For this sheet I ran MACE-MPA-0 calculations in MACE 0.3.16 on 10 point defects in crystals that contain nitrogen. The table gives the resulting distance to the site's neighbours and substitution energy.

| crystal | crystal structure | defect | mean distance to neighbours (Å) | substitution energy (eV) |
|---|---|---|---|---|
| ZrN | NiAs type | O-doped, cell of 36 atoms | 2.3641 | −1.76 |
| SiGe5N8 | R-3m | O-doped, cell of 28 atoms | 2.0442 | −1.69 |
| YAlInN3 | P3m1 | C-doped, cell of 24 atoms | 2.2821 | 2.88 |
| InN | wurtzite | Mg-doped, cell of 36 atoms | 2.1448 | −1.35 |
| ScN | I4/mmm | O-doped, −3% biaxial strain in the (001) plane, cell of 32 atoms | 2.2592 | −3.55 |
| AlN | zinc blende | C-doped, cell of 54 atoms | 1.9051 | 3.55 |
| Ga3AlN4 | Pm | Mn-doped, cell of 32 atoms | 2.0202 | 3.28 |
| BN | – | Ge-doped, sheet, cell of 32 atoms | 1.8758 | 4.07 |
| Hf3TiN4 | Pm-3m | C-doped, cell of 32 atoms | 2.2012 | 1.28 |
| Al3Ga2InN6 | P3m1 | Fe-doped, cell of 36 atoms | 2.0098 | 2.11 |

Among these crystals, the distance to the site's neighbours of O-doped ZrN is largest, at 2.3641 Å, while that of Ge-doped BN is smallest, at 1.8758 Å. The distance to the site's neighbours and the substitution energy tend to move in opposite directions: where the distance to the site's neighbours is larger, the substitution energy is mostly lower. One counterexample is C-doped YAlInN3 compared with O-doped SiGe5N8. Its distance to the site's neighbours is larger (2.2821 Å versus 2.0442 Å), while its substitution energy is higher (2.88 eV versus −1.69 eV).